Crystals that contain cadmium and their calculated volume per atom and band gap

We calculated the volume per atom and band gap of 13 crystals that contain cadmium with r2SCAN as implemented in GPAW 26.7.0, and the table that follows reports the values obtained. The mean atomic mass is included for comparison. It follows from the formula and is not an outcome of the calculations.

```json
[
  {"crystal": "Mg6ZnCdO8 (P2/m)", "volume per atom (Å³)": 9.883, "band gap (eV)": 3.5, "mean atomic mass (u)": 28},
  {"crystal": "ZnCdCu2O4 (Pm)", "volume per atom (Å³)": 12.551, "band gap (eV)": 0.0, "mean atomic mass (u)": 46},
  {"crystal": "Zn9Cd (Amm2)", "volume per atom (Å³)": 14.963, "band gap (eV)": 0.0, "mean atomic mass (u)": 70},
  {"crystal": "Cd7Pd3 (Im-3m)", "volume per atom (Å³)": 20.809, "band gap (eV)": 0.0, "mean atomic mass (u)": 111},
  {"crystal": "TiCdCu2Se4 (I-42m)", "volume per atom (Å³)": 23.331, "band gap (eV)": 0.7, "mean atomic mass (u)": 75},
  {"crystal": "SrCd2Ge2 (I4/mmm)", "volume per atom (Å³)": 23.836, "band gap (eV)": 0.0, "mean atomic mass (u)": 92},
  {"crystal": "Nb2Cd3As4 (P-43m)", "volume per atom (Å³)": 24.179, "band gap (eV)": 0.0, "mean atomic mass (u)": 91},
  {"crystal": "Cd2TeS (P4/mmm)", "volume per atom (Å³)": 24.263, "band gap (eV)": 0.0, "mean atomic mass (u)": 96},
  {"crystal": "Cd2AsBr (P-6m2)", "volume per atom (Å³)": 25.319, "band gap (eV)": 0.0, "mean atomic mass (u)": 95},
  {"crystal": "Cd2TeSe (P4/nmm)", "volume per atom (Å³)": 25.564, "band gap (eV)": 0.0, "mean atomic mass (u)": 108},
  {"crystal": "CdHg3S4 (P-43m)", "volume per atom (Å³)": 26.065, "band gap (eV)": 0.3, "mean atomic mass (u)": 105},
  {"crystal": "Cd2AsI (P-6m2)", "volume per atom (Å³)": 27.326, "band gap (eV)": 0.0, "mean atomic mass (u)": 107},
  {"crystal": "In2CdSnAs4 (I-42m)", "volume per atom (Å³)": 28.299, "band gap (eV)": 0.0, "mean atomic mass (u)": 95}
]
```

Crystals with a larger volume per atom tend to have a higher mean atomic mass as well, although the trend is not strict. An exception to the trend appears when In2CdSnAs4 is compared with Cd7Pd3. The volume per atom of In2CdSnAs4, 28.299 Å³, is larger than that of Cd7Pd3, 20.809 Å³, and still its mean atomic mass is lower, 95 u against 111 u. The volume per atom of In2CdSnAs4, 28.299 Å³, is the largest in the set, whereas that of Mg6ZnCdO8, 9.883 Å³, is the smallest.